### Nitrogen vacancies and their computed maximum gap near the Fermi level and maximum atomic spin moment

These are my LAK results from VASP for 7 nitrogen vacancies, listing the maximum gap near the Fermi level and maximum atomic spin moment of each. The structures were relaxed beforehand with PBEsol, not with the method used for these values.

\begin{tabular}{lrrrr}
\hline
crystal & crystal structure & defect & max. gap near the Fermi level (eV) & max. spin moment of an atom (μB) \\
\hline
GaAlN2 & P-4m2 & N vacancy, cell of 31 atoms & 2.5 & 0.17 \\
Si3N4 & P6\_3/m & N vacancy (site 1 of 2), cell of 27 atoms & 2.6 & 0.12 \\
Al3GaB2N6 & Cm & N vacancy (site 6 of 6), cell of 35 atoms & 2.7 & 0.29 \\
Si2GeN4 & Cc & N vacancy (site 2 of 4), cell of 27 atoms & 1.1 & 0.16 \\
Si3Ge3N8 & R3 & N vacancy (next to 2 Ge and 1 Si), cell of 27 atoms & 1.0 & 0.23 \\
Ge2SiN4 & I-42d & N vacancy, cell of 27 atoms & 1.0 & 0.24 \\
Si5GeN8 & Pm & N vacancy (site 1 of 8), cell of 27 atoms & 1.5 & 0.24 \\
\hline
\end{tabular}

I get the largest maximum atomic spin moment for the N vacancy in Al3GaB2N6, 0.29 μB, and the smallest maximum atomic spin moment for the N vacancy in Si3N4, 0.12 μB. For these entries the maximum gap near the Fermi level and the maximum atomic spin moment look unrelated, at least without a clear trend one way or the other.